## Calculated Debye temperature and formation energy of crystals that contain germanium

This table covers 9 crystals that contain germanium. Their Debye temperature and formation energy were calculated with PET-OMAD-S using UPET.

| crystal | elastic Debye temperature (K) | formation energy (eV/atom) |
|---|---|---|
| Ge4Te3Se (R3m) | 228 | -0.1265 |
| Ge11Sn3 (Cm) | 267 | 0.0302 |
| SiGe3 (P-4m2) | 358 | 0.0089 |
| Sc3GaGe (Pm-3m) | 369 | -0.2122 |
| Si4Ge3Sn (P-43m) | 371 | 0.0667 |
| Ti2SiGe (Immm) | 381 | -0.5749 |
| LiBe2Ge2 (P4/nmm) | 428 | -0.0282 |
| Si8Ge3C (Cm) | 437 | 0.2452 |
| Sc2GeS4 (Cmme) | 439 | -1.4184 |

Sc2GeS4 shows the highest Debye temperature in the table (439 K), while Ge4Te3Se shows the lowest (228 K). Sorting the table by formation energy does not bring the Debye temperatures into any clear order.